# Calculated maximum atomic spin moments of crystals of two elements

For 11 crystals of two elements, the maximum atomic spin moments were calculated with WC using GPAW 26.7.0. The results are given in the table below. All crystal structures had been relaxed with PBEsol before these calculations. The mean atomic mass in the table was obtained from the chemical formula and was not a result of the calculations.

| crystal | structure | mean atomic mass (u) | max. spin moment of an atom (μB) |
|---|---|---|---|
| Co3Pd | Cu3Au type | 70.8 | 1.772 |
| Co3O4 | Fd-3m | 34.4 | 2.224 |
| CoO | R-3m | 37.5 | 2.305 |
| FeB | Pnma | 33.3 | 1.160 |
| Co2Ru | CdI2 type | 73.0 | 1.339 |
| FeNi3 | Fm-3m | 58.0 | 2.731 |
| HfFe2 | P6_3/mmc | 96.7 | 1.654 |
| MnZn | CsCl type | 60.2 | 2.709 |
| FeP | Pnma | 43.4 | 0.540 |
| Fe3Ni | Fm-3m | 56.6 | 2.610 |
| FeTe | NiAs type | 91.7 | 0.604 |

Within this table, the maximum atomic spin moment could not be predicted from the mean atomic mass. The maximum atomic spin moment was largest for FeNi3 (2.731 μB) and smallest for FeP (0.540 μB).